# Crystals that contain sulfur: mean nearest-neighbour distance and formation energy

For 19 crystals that contain sulfur, I calculated the mean nearest-neighbour distance and formation energy with PBE+D3(BJ), using VASP 6.6.1. The values are collected below. Note that the mean atomic mass column comes from the chemical formula, not from the calculations.

```
crystal	structure	mean atomic mass (u)	mean nearest-neighbour distance (Å)	formation energy (eV/atom)
TaW2SnS8	Pmm2	76.98	2.4518	-0.70
ZrW3S8	P-6m2	74.94	2.4444	-1.01
NbPtMo2S8	P-6m2	61.36	2.4248	-0.73
HfSn2SeS5	Cm	72.80	2.5690	-0.84
HfSnTe3S	Pm	118.68	2.7373	-0.61
GeSO	P4/nmm	40.23	2.2653	-0.42
TaMoSeS3	P-3m1	75.34	2.4549	-0.96
TiWTe2S2	P3m1	91.84	2.5261	-0.69
VMoS4	Pmma	45.86	2.3503	-0.98
ZrHfSeS3	Pm	74.14	2.5596	-1.59
HfMoTeS3	P3m1	83.04	2.5314	-0.93
WS3	P-42_1m	70.00	2.1752	-0.22
Zn2Cd2TeS3	P3m1	72.42	2.4487	-0.57
In4Se3S	P-6m2	91.03	2.6301	-0.50
HfMoS4	P-6m2	67.11	2.4739	-1.17
WTeS	Pm	114.50	2.5377	-0.37
As8S9	R-3m	52.23	2.5236	-0.17
HfPt3Se7S	Pm	112.38	2.5054	-0.57
SiGeS4	P-4m2	38.16	2.1993	-0.54
```

Of the crystals listed, HfSnTe3S has the largest mean nearest-neighbour distance, at 2.7373 Å, while WS3 has the smallest, at 2.1752 Å. Crystals with a larger mean nearest-neighbour distance tend to have a higher mean atomic mass as well, although the trend is not strict.

An exception is HfSn2SeS5: its mean nearest-neighbour distance (2.5690 Å) is larger than that of HfPt3Se7S (2.5054 Å), yet its mean atomic mass (72.80 u) is lower than that of HfPt3Se7S (112.38 u). Although the mean nearest-neighbour distance is almost identical for ZrHfSeS3 (2.5596 Å) and WTeS (2.5377 Å), the mean atomic mass differs markedly: 74.14 u against 114.50 u.